Below are the elastic constant C13, Poisson's ratio and elastic constant C44 of 11 crystals that contain mercury, obtained from PBE calculations in VASP 6.6.1.

| crystal | structure | C13 (GPa) | Poisson's ratio | C44 (GPa) |
|---|---|---|---|---|
| Zn2CdHgS4 | P3m1 | 40 | 0.3345 | 19 |
| ZnHgSe2 | P3m1 | 31 | 0.3331 | 16 |
| ZnCdHgSe3 | P3m1 | 31 | 0.3412 | 14 |
| NaCuHg | P-6m2 | 21 | 0.3093 | 13 |
| ZnCd2HgTe4 | P3m1 | 23 | 0.3280 | 12 |
| ZnCd2HgSe4 | P3m1 | 32 | 0.3479 | 14 |
| Cd3Hg2Te5 | R3m | 23 | 0.3378 | 11 |
| CdHg4S5 | I-4m2 | 45 | 0.3585 | 24 |
| HgTe | wurtzite | 20 | 0.3321 | 11 |
| Ga2HgSe4 | I-4 | 25 | 0.2539 | 26 |
| Cd4HgS5 | I-4m2 | 47 | 0.3555 | 25 |

Crystals with a higher elastic constant C13 tend to have a higher Poisson's ratio as well. Compared with HgTe, Ga2HgSe4 has a higher elastic constant C13 (25 GPa against 20 GPa) but a lower Poisson's ratio (0.2539 against 0.3321), contrary to the trend. The 7 crystals that contain cadmium have a mean Poisson's ratio of 0.3433, the others one of 0.3071. Among these crystals, the Poisson's ratio is highest for CdHg4S5 (0.3585) and lowest for Ga2HgSe4 (0.2539).